For 10 crystals of space group P-6m2 we calculated the density and mean nearest-neighbour distance with AM05 in VASP 6.6.1. The values are set out in the following table. Unlike the other columns, the mean atomic mass is fixed by the formula and not calculated.

| crystal | density (g/cm³) | mean nearest-neighbour distance (Å) | mean atomic mass (u) |
|---|---|---|---|
| W3MoN4 | 14.6 | 2.17 | 87.9 |
| Ni3CuBi2 | 11.7 | 2.62 | 109.6 |
| ZrHfN2 | 10.7 | 2.25 | 74.4 |
| TaNb4C2N3 | 9.5 | 2.21 | 61.9 |
| ZrCrN2 | 7.1 | 2.13 | 42.8 |
| LiNbNCl | 4.5 | 2.23 | 37.3 |
| SiGe | 3.9 | 2.38 | 50.4 |
| La2Be3P4 | 3.6 | 2.29 | 47.6 |
| K2Zn2CO | 3.5 | 2.38 | 39.5 |
| Na2LiCuS2 | 2.8 | 2.52 | 30.1 |

The density ranges from 2.8 g/cm³ for Na2LiCuS2 to 14.6 g/cm³ for W3MoN4. A higher mean atomic mass tends to go with a higher density, although not in every case. This does not hold for every pair. SiGe has the higher mean atomic mass (50.4 u against 42.8 u for ZrCrN2), yet its density is lower: 3.9 g/cm³ against 7.1 g/cm³. Volume per atom accounts for the difference. At 21.27 Å³, the atoms of SiGe take up more room than those of ZrCrN2 at 10.01 Å³, so SiGe is less dense even with its heavier atoms. Another exception concerns La2Be3P4 and LiNbNCl. Although La2Be3P4 has the higher mean atomic mass of the two, 47.6 u as opposed to 37.3 u, its density of 3.6 g/cm³ is lower than the 4.5 g/cm³ found for LiNbNCl. La2Be3P4 has heavier atoms than LiNbNCl yet the lower density. This is due to its larger volume per atom, 21.74 Å³ as opposed to 13.68 Å³. Splitting the table, the 5 crystals that contain nitrogen give a mean density of 9.3 g/cm³ and the others 5.1 g/cm³.